**Calculated effective electron mass and mean nearest-neighbour distance for crystals that contain barium**

For 13 crystals that contain barium we now have effective electron mass and mean nearest-neighbour distance, calculated at the r2SCAN level in VASP 6.6.1. They are all in the table.

```
crystal           structure  electron mass (mₑ)  mean nearest-neighbour distance (Å)
BaSrH3NO6               P-6               2.960                                 1.35
BaSrGe         half-Heusler               1.096                                 3.40
BaSnF6                 P2/m               0.676                                 2.15
BaSnF6                  R-3               0.649                                 2.08
Ba2ScTaO6            P4/mmm               0.629                                 2.17
BaSrScBiO6               R3               0.592                                 2.21
BaSrZr2O6              Pmma               0.587                                 2.21
Cs2BaSnBr2Cl4        I4/mmm               0.558                                 3.10
Ba3AsPO8                R3m               0.534                                 1.86
Ba2YScSe5            Cmc2_1               0.501                                 2.83
BaHf2PbO6              I4mm               0.427                                 2.19
Ba2CdGe2O7          P-42_1m               0.391                                 1.95
BaCu2Se2             I4/mmm               0.260                                 2.68
```

Mean nearest-neighbour distance and effective electron mass look unrelated in this set, at least as far as we can tell from the table. The 4 crystals that contain strontium have a mean effective electron mass of 1.309 mₑ. For the others the mean is 0.514 mₑ.